Results for single layers: mean nearest-neighbour distance and work function

For 11 single layers, the mean nearest-neighbour distance and work function come from calculations with PBEsol in VASP 6.6.1. The table collects them.

<table>
<tr><th>crystal</th><th>mean nearest-neighbour distance (Å)</th><th>work function (eV)</th></tr>
<tr><td>W2SnTe3Se2S</td><td>2.5814</td><td>4.73</td></tr>
<tr><td>Zr4Te3SeS4</td><td>2.6334</td><td>5.12</td></tr>
<tr><td>CrPbTe3</td><td>2.7577</td><td>4.85</td></tr>
<tr><td>Zr2HfWSe8</td><td>2.5974</td><td>5.11</td></tr>
<tr><td>WSeS</td><td>2.4434</td><td>5.20</td></tr>
<tr><td>NbMo3O8</td><td>2.0246</td><td>7.26</td></tr>
<tr><td>MnCrO4</td><td>1.8977</td><td>7.03</td></tr>
<tr><td>CrAsS4</td><td>2.2319</td><td>5.71</td></tr>
<tr><td>ZrHfTi2Se8</td><td>2.5729</td><td>5.32</td></tr>
<tr><td>GeSnTe4</td><td>2.8292</td><td>5.00</td></tr>
<tr><td>Zr3HfSn4Se16</td><td>2.6790</td><td>5.88</td></tr>
</table>

Of all crystals in the table, NbMo3O8 has the largest work function and W2SnTe3Se2S the smallest. As a tendency, the mean nearest-neighbour distance is smaller in crystals whose work function is larger. Zr3HfSn4Se16 and W2SnTe3Se2S break the tendency. With 5.88 eV, Zr3HfSn4Se16 has a larger work function than W2SnTe3Se2S, which has 4.73 eV. Yet the mean nearest-neighbour distance of Zr3HfSn4Se16, 2.6790 Å, is larger than that of W2SnTe3Se2S, 2.5814 Å. The mean work function is 4.92 eV for the 4 crystals that contain tellurium, and 5.93 eV for the others.